Below are the Debye temperature, shear modulus and volume per atom of 7 crystals that contain aluminium. They come from SevenNet-l3i5 calculations in SevenNet 0.13.0.

| crystal | structure | elastic Debye temperature (K) | shear modulus (GPa) | volume per atom (Å³) |
|---|---|---|---|---|
| YAlO3 | cubic perovskite | 731.9 | 122.9 | 10.287 |
| MnAlCoCu | P4mm | 410.6 | 55.9 | 12.223 |
| Hf3Nb3Al2C4 | P3m1 | 421.2 | 83.6 | 14.485 |
| ScAlP2 | P4/mmm | 414.8 | 32.8 | 17.642 |
| Al2Cl5F | I4/mmm | 445.1 | 33.0 | 23.219 |
| Sr4Li4Al3Sn | P3m1 | 232.2 | 12.9 | 28.329 |
| Al3GaIn2Sb3As3 | Cm | 228.7 | 20.7 | 28.480 |

The volume per atom largely runs against the shear modulus. Crystals with a higher shear modulus mostly show a smaller volume per atom. Hf3Nb3Al2C4 and MnAlCoCu go against this trend. The shear modulus of Hf3Nb3Al2C4 is higher (83.6 GPa against 55.9 GPa). Yet its volume per atom is larger: 14.485 Å³ against 12.223 Å³. The largest volume per atom in the table belongs to Al3GaIn2Sb3As3 (28.480 Å³). The smallest volume per atom belongs to YAlO3 (10.287 Å³).